For 14 crystals that contain oxygen I computed minimum direct gaps at the HSE06@PBE level in GPAW. The table gives the values. The crystal structures were relaxed beforehand with PBE. Unlike the other values, the mean atomic mass follows from the formula alone.

```
crystal,structure,mean atomic mass (u),minimum direct gap (eV)
MgBe3O4,I-42m,14,7.47
MgO2,Pa-3,19,6.21
GeO2,P4_32_12,35,4.91
KCa4AsO3,P-6m2,36,2.28
MoTeO6,Cmmm,40,2.19
ZnGa4CdO8,F-43m,42,3.33
Y6WO12,R-3,48,5.06
BaCaLuAsO6,F-43m,52,4.84
Rb3Ta2NbO9,P-3m1,57,3.82
BaLaGaO4,I4mm,59,5.08
Sn3Se2O4,C2,64,1.80
LiHf2BiO6,P4/mmm,67,3.98
BaSrHf2O6,Pmm2,68,5.68
Pb2ClOF,Cmme,97,3.72
```

Within this set, the mean atomic mass does not follow the minimum direct gap in any recognizable manner. The largest value of minimum direct gap in this set, 7.47 eV, is that of MgBe3O4. The smallest, 1.80 eV, is that of Sn3Se2O4.